Listed here are 15 crystals that contain tellurium with their elastic constant C12, elastic constant C13, volume per atom and elastic constant C11. The values come from calculations with PET-MAD-S 1.6, run in UPET. Whether each of these crystals can actually be made is not shown by such calculations. Some of them exist only on paper.

```
crystal	C12 (GPa)	C13 (GPa)	volume per atom (Å³)	C11 (GPa)
TeSO6 (R-3)	-6.2	107.14	9.474	331
KLaTe2 (R-3m)	13.4	15.43	39.042	50
NaAlTe2 (I-42d)	21.2	22.03	33.769	49
Zr4Te3SeS4 (R3m)	24.1	18.92	27.865	74
Mg5TeSe4 (I-4m2)	24.1	38.56	27.728	73
CdPbTeS (P3m1)	26.8	17.59	34.364	56
Sn4Te3SeS4 (R3m)	30.6	23.64	28.193	62
CdTe (wurtzite)	30.6	25.35	35.229	57
CdHg2Te2Se (P3m1)	31.4	27.29	33.472	61
HgCdTe2 (P3m1)	32.1	24.55	35.412	59
Cd3HgTe2Se2 (P3m1)	34.7	29.08	32.175	59
AgInTe2 (R3m)	35.1	23.73	34.122	59
Mg6TeSe2S3 (P3m1)	39.0	34.76	25.537	76
AgBiTe2 (R3m)	41.1	19.12	37.545	25
GaHgTe2 (I4/mcm)	42.4	20.28	28.639	14
```

- Of the crystals listed, KLaTe2 has the largest volume per atom, 39.042 Å³, and TeSO6 the smallest, 9.474 Å³.
- The volume per atom and the elastic constant C11 mostly move in opposite directions in this table.
- Compared with GaHgTe2, HgCdTe2 has a larger volume per atom, 35.412 Å³ against 28.639 Å³. Even so, its elastic constant C11 of 59 GPa is higher than that of GaHgTe2, 14 GPa.